All entries in the table come from WC calculations in GPAW 26.7.0 and give the volume per atom and effective hole mass of 6 crystals of space group I-42d.

```
crystal,volume per atom (Å³),hole mass (mₑ)
ZnSiP2,18.754,0.262
ZnSnP2,22.287,0.141
ZnGeP2,19.787,0.197
Al2TeC,18.535,0.407
GeSe2,26.512,0.368
Al2CO,11.280,1.287
```

In most cases, the larger the volume per atom, the smaller the effective hole mass. Exceptions exist. One is GeSe2, whose volume per atom of 26.512 Å³ is larger than the 19.787 Å³ of ZnGeP2, while its effective hole mass of 0.368 mₑ is larger than the 0.197 mₑ of ZnGeP2. The volume per atom increases steadily down the group: ZnSiP2 18.754 Å³, ZnGeP2 19.787 Å³, ZnSnP2 22.287 Å³.